Crystals of four elements: calculated formation energy and effective hole mass

The table below lists the formation energy and effective hole mass of 14 crystals of four elements, all calculated with LDA in GPAW.

| crystal | structure | formation energy (eV/atom) | hole mass (mₑ) |
|---|---|---|---|
| LuNbSi2O8 | I-4m2 | −3.25 | 3.4 |
| Cs2LiGaH6 | P-3m1 | −0.32 | 0.7 |
| Ca2ZnWO6 | P2_1/c | −2.84 | 0.8 |
| Na3Lu2YS6 | C2/m | −1.97 | 0.5 |
| Li2Zn2AsP | P-4m2 | −0.54 | 0.2 |
| Mg3Cd4HgS8 | Pm | −0.95 | 0.4 |
| Be2SiSnN4 | Ama2 | −0.95 | 0.7 |
| MgTiBi2O6 | R-3 | −2.37 | 0.9 |
| Zn8Te2Se3S3 | P3m1 | −0.64 | 0.3 |
| BeCdSeS | P3m1 | −0.72 | 0.4 |
| Mg2SiGeN4 | P2_1 | −1.16 | 1.6 |
| Al2InAsP2 | I-4m2 | −0.43 | 0.2 |
| Zn6Te2SeS3 | P3m1 | −0.63 | 0.3 |
| SrAgTeF | P4/nmm | −2.04 | 0.4 |

The effective hole mass and the formation energy tend to move in opposite directions: where the effective hole mass is larger, the formation energy is usually lower. A case that runs against it is Cs2LiGaH6, whose effective hole mass of 0.7 mₑ exceeds the 0.3 mₑ of Zn8Te2Se3S3, while its formation energy of −0.32 eV/atom is higher than the value for Zn8Te2Se3S3, −0.64 eV/atom.

The same kind of reversal occurs for Be2SiSnN4 relative to SrAgTeF. Here Be2SiSnN4 is the crystal with the larger effective hole mass, 0.7 mₑ as opposed to 0.4 mₑ, while its formation energy turns out to be higher than that of SrAgTeF (−0.95 eV/atom against −2.04 eV/atom). Averaging the formation energy over the 3 crystals that contain oxygen gives −2.82 eV/atom, compared with −0.94 eV/atom for the rest. The formation energy is highest for Cs2LiGaH6, at −0.32 eV/atom, and lowest for LuNbSi2O8, at −3.25 eV/atom.